For 8 crystals of space group I4/mmm I ran PBE calculations in CP2K. The table shows the resulting density of states near the Fermi level and net spin moment per atom. The mean atomic mass in the table is taken from the formula and is not a calculation result.

| crystal | mean atomic mass (u) | DOS within 0.2 eV of the Fermi level (states/eV per atom) | net moment per atom (μB) |
|---|---|---|---|
| Co2Pd | 74.76 | 0.9 | 1.30 |
| KFe2As2 | 60.13 | 0.8 | 0.37 |
| KMn2As2 | 59.76 | 0.7 | 0.80 |
| Sr2RhO4 | 48.88 | 0.4 | 0.15 |
| KCr2As2 | 58.59 | 0.4 | 1.09 |
| La2NiO4 | 57.22 | 0.4 | 0.16 |
| Sr2Fe2S2OF2 | 45.01 | 0.3 | 0.89 |
| Zr2CrN3 | 46.08 | 0.3 | 0.47 |

Averaged over the 3 crystals that contain oxygen, the density of states near the Fermi level is 0.4 states/eV per atom. For the rest it is 0.6 states/eV per atom. In general, the density of states near the Fermi level and the mean atomic mass go up together here. Where the density of states near the Fermi level is higher, the mean atomic mass tends to be higher too.